### Band gaps of selected crystals that contain oxygen

Using VASP 6.6.1 at the MN12-SX level, the band gaps were obtained for 7 crystals that contain oxygen. They are listed below. The crystal structures had previously been relaxed with HSE06. Unlike the other columns, the mean atomic mass comes directly from the formula.

| crystal | structure | mean atomic mass (u) | band gap (eV) |
|---|---|---|---|
| BaSrO2 | P4/mmm | 64.2 | 3.4 |
| SrMgO2 | P4/mmm | 36.0 | 4.0 |
| LaAuO2 | Pnnm | 92.0 | 3.5 |
| Sc3Al3WO12 | R3 | 31.1 | 5.3 |
| SrCdO2 | P4/mmm | 58.0 | 1.4 |
| LaYSi2O7 | C2 | 36.0 | 6.1 |
| Bi2TeO2 | I4/mmm | 115.5 | 0.5 |

Crystals with a higher mean atomic mass mostly have a smaller band gap. LaAuO2 and SrCdO2 go against this: LaAuO2 has the higher mean atomic mass (92.0 u against 58.0 u), yet its band gap is larger (3.5 eV against 1.4 eV). Of all the entries, LaYSi2O7 has the largest band gap, at 6.1 eV. The smallest is that of Bi2TeO2, at 0.5 eV.